# Longitudinal speed of sound, lattice parameter a and Poisson's ratio calculated for crystals of space group Fm-3m that contain oxygen

The longitudinal speed of sound, lattice parameter a and Poisson's ratio of 10 crystals of space group Fm-3m that contain oxygen, calculated at the LDA level with GPAW, are listed in the table.

| crystal | longitudinal speed of sound (km/s) | a (Å) | Poisson's ratio |
|---|---|---|---|
| Ba2TaSbO6 | 5.61 | 8.40 | 0.3187 |
| Ba2TaAsO6 | 6.02 | 8.19 | 0.2859 |
| NbAlPb2O6 | 6.11 | 7.75 | 0.2818 |
| Ba2ZrSnO6 | 6.67 | 8.21 | 0.2519 |
| Cs2NbSbO6 | 6.87 | 8.11 | 0.2184 |
| Ba2TiSnO6 | 6.91 | 8.02 | 0.2430 |
| Ba2NbAlO6 | 7.12 | 7.88 | 0.2491 |
| Sr2TiSnO6 | 7.43 | 7.87 | 0.2585 |
| Ca2NbAlO6 | 8.85 | 7.58 | 0.2592 |
| KScTi2O6 | 9.23 | 7.60 | 0.2774 |

A broad inverse correlation between longitudinal speed of sound and lattice parameter a is observed, with a higher longitudinal speed of sound mostly going together with a smaller lattice parameter a. This tendency is not followed by Ba2TiSnO6 and NbAlPb2O6. Although the longitudinal speed of sound of Ba2TiSnO6 is higher (6.91 km/s against 6.11 km/s), its lattice parameter a of 8.02 Å is larger than the 7.75 Å of NbAlPb2O6. The largest lattice parameter a is found for Ba2TaSbO6 (8.40 Å), the smallest for Ca2NbAlO6 (7.58 Å).